# Results for substitution energy and distance to the site's neighbours of point defects in crystals that contain selenium

This table contains 17 point defects in crystals that contain selenium. Their substitution energy and distance to the site's neighbours were computed in the unnamed code with PBE+D3(BJ).

| crystal | crystal structure | defect | substitution energy (eV) | mean distance to neighbours (Å) |
|---|---|---|---|---|
| TaMoSe2S2 | P-6m2 | P-doped, cell of 24 atoms | 2.13 | 2.4622 |
| Al4Se3S | P3m1 | Cd-doped, cell of 32 atoms | 1.44 | 2.6124 |
| Al3Tl3TeSe5 | Cm | Ti-doped, cell of 36 atoms | 0.72 | 2.5997 |
| Mo2TeSe3 | P3m1 | As-doped, −1.5% biaxial strain in the (0001) plane, cell of 54 atoms | 1.30 | 2.5498 |
| InSe | R3m | Cd-doped, cell of 28 atoms | 0.68 | 2.6907 |
| Pt2Se3S | P3m1 | Te-doped, cell of 24 atoms | 0.21 | 2.6324 |
| Pt4TeSe6S | P3m1 | As-doped, cell of 48 atoms | 0.16 | 2.5222 |
| BiSbTeSe2 | R3m | As-doped, cell of 35 atoms | 0.81 | 2.7408 |
| NbWSeS3 | P3m1 | Br-doped, cell of 24 atoms | 0.74 | 2.5960 |
| Pt3Se4S2 | P-3m1 | Rh-doped, cell of 36 atoms | −0.40 | 2.4766 |
| Bi3SbTe3Se3 | Cm | Ti-doped, cell of 30 atoms | −0.93 | 2.7469 |
| HfSn2SeS5 | P3m1 | Te-doped, cell of 36 atoms | 0.77 | 2.8527 |
| TaSe2 | P6_3/mmc | Bi-doped, cell of 24 atoms | 3.43 | 2.8149 |
| ZrHf2Se6 | C2/m | Te-doped, cell of 54 atoms | 0.85 | 2.8664 |
| W2Se3S | P3m1 | Mo-doped, cell of 24 atoms | −0.29 | 2.4760 |
| Hf2Se3S | P3m1 | Br-doped, cell of 24 atoms | 0.37 | 2.7866 |
| MnBi2Te2Se2 | Cm | I-doped, cell of 28 atoms | 0.52 | 3.2039 |

- Of all entries, Bi-doped TaSe2 has the highest substitution energy, at 3.43 eV, while Ti-doped Bi3SbTe3Se3 has the lowest, at −0.93 eV.
- The values show no evident connection between the substitution energy and the distance to the site's neighbours.
- A mean substitution energy of −0.01 eV is found for the 3 crystals that contain platinum, compared with 0.90 eV for the rest.

The defect energies are calculated for neutral defects, with atoms exchanged with the pure elements.